## Maximum shift of a host atom, outward shift of the neighbours and maximum gap near the Fermi level across point defects in crystals that contain sulfur

The table lists maximum shift of a host atom, outward shift of the neighbours and maximum gap near the Fermi level for 18 point defects in crystals that contain sulfur. We compute every value with PBE+D3(BJ), running VASP.

| crystal | crystal structure | defect | max. shift of a host atom (Å) | mean outward shift of neighbours (Å) | max. gap near the Fermi level (eV) |
|---|---|---|---|---|---|
| ZrSnS4 | P3m1 | Sn vacancy, cell of 23 atoms | 1.32 | -0.261 | 0.59 |
| Al4Se3S | P3m1 | Al vacancy (site 1 of 4), cell of 31 atoms | 1.15 | -0.660 | 0.74 |
| HfSn2SeS5 | P3m1 | S vacancy (site 2 of 5), cell of 35 atoms | 0.69 | 0.009 | 0.64 |
| Ga2In2TeSeS2 | P31m | Ga vacancy (site 4 of 4), cell of 23 atoms | 0.63 | 0.155 | 0.94 |
| HfSnSe3S | P3m1 | Se vacancy (site 2 of 3), cell of 23 atoms | 0.62 | 0.005 | 0.35 |
| Sn4SeS7 | Pm | Sn-on-S antisite (site 5 of 7), cell of 24 atoms | 0.60 | 0.046 | 0.23 |
| ZrHf2Se2S4 | C2/m | Se vacancy, cell of 26 atoms | 0.29 | 0.291 | 1.01 |
| AlPSe2S2 | P-4 | Al-on-P antisite, cell of 24 atoms | 0.19 | 0.164 | 1.70 |
| PtSn3S8 | C2/m | Pt-on-Sn antisite (site 1 of 2), cell of 24 atoms | 0.19 | -0.168 | 1.02 |
| Sb2S3 | C2/m | S vacancy (2-fold site), cell of 29 atoms | 0.15 | -0.113 | 0.41 |
| Sn2SeS3 | P3m1 | S-on-Sn antisite (site 2 of 4), cell of 36 atoms | 0.14 | -0.089 | 0.76 |
| MoSeS | P-6m2 | Se-on-Mo antisite (next to 6 S), +0.8% biaxial strain in the (0001) plane, cell of 24 atoms | 0.13 | 0.090 | 0.34 |
| WMoSe2S2 | P-6m2 | Se vacancy, cell of 23 atoms | 0.06 | -0.050 | 0.35 |
| WMoS4 | P-3m1 | S vacancy (site 1 of 4), cell of 47 atoms | 0.05 | -0.046 | 0.45 |
| W3MoS8 | Pmm2 | S vacancy (site 1 of 4), cell of 23 atoms | 0.05 | -0.043 | 0.43 |
| In4Se3S | P3m1 | Se-on-S antisite, cell of 32 atoms | 0.04 | 0.038 | 0.45 |
| Mo2SeS3 | P-3m1 | S-on-Se antisite, cell of 36 atoms | 0.03 | -0.033 | 0.60 |
| W4TeS7 | P3m1 | S vacancy (site 3 of 7), cell of 35 atoms | 0.02 | -0.016 | 0.33 |

If we plot maximum shift of a host atom against outward shift of the neighbours for these crystals, we get no clear pattern. Of all these crystals, the Al vacancy in Al4Se3S shows the smallest outward shift of the neighbours at -0.660 Å, while the Se vacancy in ZrHf2Se2S4 reaches 0.291 Å, the largest outward shift of the neighbours here.